Below you'll find density and volume per atom of 10 crystals with the rock-salt structure, as calculated with r2SCAN in GPAW 26.7.0. Keep in mind that the mean atomic mass is simply worked out from the formula.

```
crystal	mean atomic mass (u)	density (g/cm³)	volume per atom (Å³)
HgO	108.29	12.43	14.5
TaN	97.48	15.20	10.6
GeAs	73.78	6.33	19.4
ScSe	61.96	5.06	20.4
KBr	59.50	2.75	36.0
NbN	53.46	8.29	10.7
NbB	51.86	7.05	12.2
SrO	51.81	4.98	17.3
CuO	39.77	7.12	9.3
NaF	20.99	2.85	12.2
```

Crystals with a larger volume per atom mostly have a lower density, though not in every case. Compare GeAs with NaF: GeAs has the larger volume per atom, 19.4 Å³ against 12.2 Å³, while its density of 6.33 g/cm³ is higher than the 2.85 g/cm³ of NaF. Density is mean atomic mass over volume per atom. For GeAs the mass is 73.78 u, for NaF it is 20.99 u, and this gap is large enough that GeAs is the denser crystal despite its larger volume per atom.